Computed electron affinity, mean nearest-neighbour distance, ionisation energy and minimum direct gap for films that contain aluminium

For 13 films that contain aluminium, the electron affinity, mean nearest-neighbour distance, ionisation energy and minimum direct gap were calculated with PBE+D3(BJ) using CP2K, and the results are given in the table.

| crystal | crystal structure | film | electron affinity (eV) | mean nearest-neighbour distance (Å) | ionisation energy (eV) | minimum direct gap (eV) |
|---|---|---|---|---|---|---|
| AlAs(10-10) | – | 14 Å, As at the surface | 3.90 | 2.4343 | 5.413 | 1.707 |
| GaAlSb2(11-20) | R3m | 8.8 Å | 3.95 | 2.6643 | 4.605 | 0.990 |
| Al4As3N(10-10) | – | 14 Å, N at the surface | 3.91 | 2.2539 | 4.877 | 0.969 |
| AlAgSeS(010) | Cc | 12.5 Å | 4.07 | 2.3555 | 5.868 | 1.901 |
| Al4SbAs3(10-10) | – | 14 Å, Sb at the surface | 3.74 | 2.4714 | 4.428 | 0.854 |
| AlGaInSb3(11-20) | P3m1 | 4.4 Å | 3.73 | 2.6762 | 4.830 | 1.277 |
| Al2GaAs2P(010) | Imm2 | 6.0 Å | 4.89 | 2.4054 | 5.332 | 0.747 |
| Al2GaN3(010) | Imm2 | 14.1 Å | 3.31 | 1.8752 | 5.630 | 2.582 |
| AlGaBiAs(11-20) | R3m | 4.3 Å | 3.63 | 2.5136 | 4.883 | 1.503 |
| Al2GaB3P3N3(10-10) | P31m | 9.6 Å | 3.60 | 1.7201 | 5.252 | 1.653 |
| Al4As3P(10-10) | – | 14 Å, P at the surface | 4.05 | 2.3975 | 5.694 | 1.804 |
| AlGa2In3As3P3(10-10) | P31m | 6.2 Å | 4.31 | 2.4469 | 5.246 | 1.263 |
| Al2AsP(11-20) | R3m | 7.9 Å | 4.21 | 2.3667 | 5.464 | 1.591 |

Crystals with a larger minimum direct gap tend to have a higher ionisation energy as well. One deviation is seen for AlGaInSb3(11-20) compared with Al2GaAs2P(010): the minimum direct gap is larger for AlGaInSb3(11-20) (1.277 eV) than for Al2GaAs2P(010) (0.747 eV), whereas the ionisation energy of AlGaInSb3(11-20) (4.830 eV) is lower than that of Al2GaAs2P(010) (5.332 eV). Averaged over the 3 crystals that contain antimony, the minimum direct gap is 1.040 eV. For the other crystals, the average is 1.572 eV.